## Density of states near the Fermi level and work function in films that contain germanium

The table below lists the density of states near the Fermi level and work function of 7 films that contain germanium, all of which I calculated with PBE in SIESTA. The structures used here had been relaxed beforehand with LDA, not with the method of the calculations themselves.

```
crystal	crystal structure	film	DOS within 0.2 eV of the Fermi level (states/eV per atom)	work function (eV)
W3Si4Ge2(100)	C2/m	11.8 Å	0.40	4.552
TiSiGe(010)	Fdd2	6.4 Å	0.95	3.737
ZrTiSi3Ge(100)	C2	6.5 Å	0.57	3.845
Ge3C(11-20)	R3m	5.4 Å	0.43	4.538
TiGe2(100)	Fddd	7.4 Å	0.81	3.824
HfGe2(001)	Cmcm	3.7 Å	0.74	4.142
LuAuGe(11-20)	P6_3mc	4.3 Å	0.36	3.889
```

A higher density of states near the Fermi level mostly goes with a smaller work function in this table. The tendency does not hold for Ge3C(11-20) and LuAuGe(11-20): with 0.43 states/eV per atom the density of states near the Fermi level of Ge3C(11-20) is higher than the 0.36 states/eV per atom of LuAuGe(11-20), while the work function of Ge3C(11-20), 4.538 eV, is larger than that of LuAuGe(11-20), 3.889 eV. The 3 crystals that contain titanium have a mean density of states near the Fermi level of 0.78 states/eV per atom. The others average 0.48 states/eV per atom.